## Results for crystals that contain selenium: densities of states near the Fermi level

Computed values of the densities of states near the Fermi level are given for 18 crystals that contain selenium. We used PBEsol within Quantum ESPRESSO. The crystal structures were relaxed beforehand with PBE+D3(BJ). The calculations do not produce the mean atomic mass. We obtain it from the formula of each crystal.

```
crystal            mean atomic mass (u)  DOS within 0.2 eV of the Fermi level (states/eV per atom)
ReTeSe (P-6m2)                      131                                                      0.909
NbSeS (P-6m2)                        68                                                      0.896
TaSeS (P-6m2)                        97                                                      0.790
Re2Se3S (P3m1)                      107                                                      0.710
TaVSe2S2 (P3m1)                      76                                                      0.640
ReMoSe4 (P-6m2)                     100                                                      0.542
NbMoSe3S (P3m1)                      76                                                      0.484
TaSnSe2S2 (P2/m)                     87                                                      0.386
NbFeSe4 (Cm)                         77                                                      0.323
TiSe2 (CdI2 type)                    69                                                      0.320
TiSnSe4 (P2/m)                       80                                                      0.298
ZrTeSe (P3m1)                        99                                                      0.266
TiSeS (P3m1)                         53                                                      0.261
PtSe2 (CdI2 type)                   118                                                      0.256
ZrHfTe2Se2 (Pm)                     114                                                      0.215
PtSnSe3S (P3m1)                      97                                                      0.152
PtSnSe4 (C2/m)                      105                                                      0.142
HfPtSe3S (P3m1)                     107                                                      0.115
```

We find no clear trend between the density of states near the Fermi level and the mean atomic mass. At 0.909 states/eV per atom, ReTeSe shows the highest density of states near the Fermi level of the set. HfPtSe3S shows the lowest, with 0.115 states/eV per atom.

A similar density of states near the Fermi level does not imply a similar mean atomic mass here. TiSeS and PtSe2 have densities of states near the Fermi level of 0.261 states/eV per atom and 0.256 states/eV per atom but mean atomic masses of 53 u and 118 u. Averaged over the 3 crystals that contain rhenium, the density of states near the Fermi level is 0.720 states/eV per atom. The other crystals give a mean of 0.370 states/eV per atom.